**Density and mean nearest-neighbour distance of crystals of space group P4/mmm from calculation**

Using the unnamed code, we computed the density and mean nearest-neighbour distance of 9 crystals of space group P4/mmm at the r2SCAN+rVV10 level. The results are listed in the table. The mean atomic mass is determined by the composition and is therefore not an outcome of the calculations.

```
crystal,density (g/cm³),mean nearest-neighbour distance (Å),mean atomic mass (u)
TiCoF6,3.2,1.874,27.60
Sc2InN3,5.8,2.245,41.13
NiRuSi4,5.5,2.348,45.35
NiPdSi4,5.3,2.371,46.24
NbSb2O3,7.0,2.177,64.07
In4CoPd,8.5,2.672,104.11
In4CuPd,8.3,2.725,104.87
FeNiPt2,15.7,2.641,126.17
AuBi,14.5,3.114,202.97
```

In general, the mean atomic mass increases with the mean nearest-neighbour distance, so that a larger mean nearest-neighbour distance mostly goes along with a higher mean atomic mass. For NiRuSi4 and NbSb2O3 the trend is reversed: NiRuSi4 has the larger mean nearest-neighbour distance of the two (2.348 Å against 2.177 Å), while its mean atomic mass is lower (45.35 u against 64.07 u). The largest mean nearest-neighbour distance in the table belongs to AuBi (3.114 Å) and the smallest mean nearest-neighbour distance to TiCoF6 (1.874 Å).